**Band gaps of crystals of space group R3 that contain silicon**

Here we turn to 7 crystals of space group R3 that contain silicon. Their band gaps, as calculated with PBEsol in SIESTA, are listed in the table that follows. The crystal structures used here had been relaxed beforehand with LDA. Unlike the other columns, the mean atomic mass is not calculated but simply read off from the formula.

```
crystal   mean atomic mass (u)  band gap (eV)
Si3Ge3N8                  29.6          3.316
Zr3Si3N8                  33.6          2.399
Ni3PtSi4                  60.4          0.000
Hf3Si3N8                  52.3          2.711
Si11Sn                    35.6          0.248
Si11Ge                    31.8          0.281
Si11C                     26.7          0.187
```

Setting the mean atomic mass beside the band gap, we see no recognizable trend in the values of this table. Of the crystals in the table, Si3Ge3N8 has the largest band gap, 3.316 eV, and Ni3PtSi4 the smallest, 0.000 eV.